The table lists the surface energy and work function of 10 films that contain germanium, calculated with PBE in VASP 6.6.1.

```
crystal        crystal structure    film  surface energy (J/m²)  work function (eV)
RuGe(110)              CsCl type  17.2 Å                  1.271                4.77
MnGaGe(001)               P4/nmm   5.9 Å                  1.027                4.73
NiPdSiGe(010)             Pmn2_1   5.7 Å                  1.222                4.67
CoAuGe2(100)              Pmn2_1   7.3 Å                  0.465                4.50
WGe2(001)                 I4/mmm  12.4 Å                  1.470                4.47
WGe(001)                   P2_13  12.5 Å                  1.692                4.35
NiGe(010)                   Pmmn   5.0 Å                  1.070                4.33
WMoSi3Ge(010)               Amm2   9.2 Å                  2.041                4.31
NbGe2(0001)               P6_222   4.5 Å                  1.572                4.26
TiTaSiGe(010)                 Cm   3.6 Å                  1.700                3.99
```

WMoSi3Ge(010) has the highest surface energy in the table, 2.041 J/m², and CoAuGe2(100) the lowest surface energy, 0.465 J/m². On the whole, the surface energy is lower where the work function is larger. Not all crystals follow this. RuGe(110) has a larger work function than CoAuGe2(100) (4.77 eV against 4.50 eV) but a higher surface energy (1.271 J/m² against 0.465 J/m²). Mean surface energy: 1.734 J/m² for the 3 crystals that contain tungsten, 1.190 J/m² for the others. CoAuGe2(100) (4.50 eV) and WGe2(001) (4.47 eV) hardly differ in work function, but their surface energy is 0.465 J/m² and 1.470 J/m².